Table of mean nearest-neighbour distances for crystals of space group Fmm2 that contain tin

My calculations with SevenNet-l3i5 in SevenNet 0.13.0 gave the mean nearest-neighbour distances of the 9 crystals of space group Fmm2 that contain tin shown in the table. The column with the mean atomic mass only depends on the formula, so it is not a calculated result.

```
crystal,mean atomic mass (u),mean nearest-neighbour distance (Å)
Si3SnO8,28,1.642
FeCu2SnS4,54,2.324
Si3Ge4Sn,62,2.427
SiGe4Sn3,84,2.524
CdCu2SnTe2S2,85,2.463
Li2In2Sn2Sb3As,92,2.787
Fe2Sn3Pb,113,2.785
Cu2HgSnTe4,120,2.667
Au12Sn3Sb,178,2.873
```

Of all the crystals in the table, Au12Sn3Sb has the largest mean nearest-neighbour distance (2.873 Å) and Si3SnO8 the smallest (1.642 Å). Crystals with a larger mean nearest-neighbour distance mostly have a higher mean atomic mass as well, though this is a tendency and not a strict rule. I noticed at least one case that does not fit. With 2.787 Å, the mean nearest-neighbour distance of Li2In2Sn2Sb3As is larger than the 2.667 Å of Cu2HgSnTe4, but the mean atomic mass of Li2In2Sn2Sb3As is lower, at 92 u against 120 u.